The table lists the formation energy, mean nearest-neighbour distance and density of 12 crystals that contain antimony, calculated with r2SCAN in the unnamed plane-wave code.

```
crystal	structure	formation energy (eV/atom)	mean nearest-neighbour distance (Å)	density (g/cm³)
Pb3Sb	Pmmm	0.041	3.491	10.093
GeSb2Te4	I-4m2	0.013	3.009	6.165
InPd4Sn2Sb	I4/mmm	-0.243	2.731	9.040
Ga2In2Sb3As	R3m	-0.219	2.652	5.510
Si3Sb4	Fd-3m	0.412	2.651	5.178
InCdSbS	R3m	-0.465	2.628	5.193
Cu2AgSb	P-6m2	0.191	2.552	8.307
Al3In3Sb2AsP3	P31m	-0.336	2.533	4.420
Al2GaInSbAs3	P1	-0.429	2.499	4.720
Al4Ga2Sb3AsP2	P1	-0.412	2.452	4.162
Al2InB3Sb6	Cm	0.280	2.405	5.255
Al2InB3Sb3As3	Cm	0.221	2.298	5.037
```

Pb3Sb had the highest density in the table (10.093 g/cm³), and Al4Ga2Sb3AsP2 had the lowest density (4.162 g/cm³). Crystals with a larger mean nearest-neighbour distance mostly had a higher density as well. Al3In3Sb2AsP3 and Al2InB3Sb6 did not follow this tendency. Al3In3Sb2AsP3 had the larger mean nearest-neighbour distance of the two (2.533 Å against 2.405 Å), but its density of 4.420 g/cm³ was lower than the 5.255 g/cm³ of Al2InB3Sb6.